A table of 6 films with (001) faces is given below, with the density of states near the Fermi level, work function, mean nearest-neighbour distance and surface energy of each. These quantities were computed with r2SCAN, and VASP was used for the calculations.

```
crystal,crystal structure,film,DOS within 0.2 eV of the Fermi level (states/eV per atom),work function (eV),mean nearest-neighbour distance (Å),surface energy (J/m²)
Pd(001),Fd-3m,6.6 Å,1.50,4.89,2.619,1.615
Zr(001),fcc,9.1 Å,1.98,3.91,3.088,1.524
Ti3CN2(001),I4/mmm,12.7 Å,0.35,2.88,2.093,1.296
Ti2NbWO8(001),Immm,3.4 Å,0.51,4.89,1.924,1.134
GaP(001),rock salt,5.1 Å,0.56,5.39,2.435,0.442
CuS2(001),Pa-3,5.7 Å,0.83,5.44,2.152,0.326
```

- The surface energy ranges from 0.326 J/m² for CuS2(001) to 1.615 J/m² for Pd(001).
- When the crystals are compared in pairs, the one with the higher surface energy usually has the smaller work function.
- An exception to this tendency is formed by Pd(001) and Ti3CN2(001). The surface energy of Pd(001) is higher (1.615 J/m² against 1.296 J/m²), yet its work function (4.89 eV) is larger than that of Ti3CN2(001) (2.88 eV).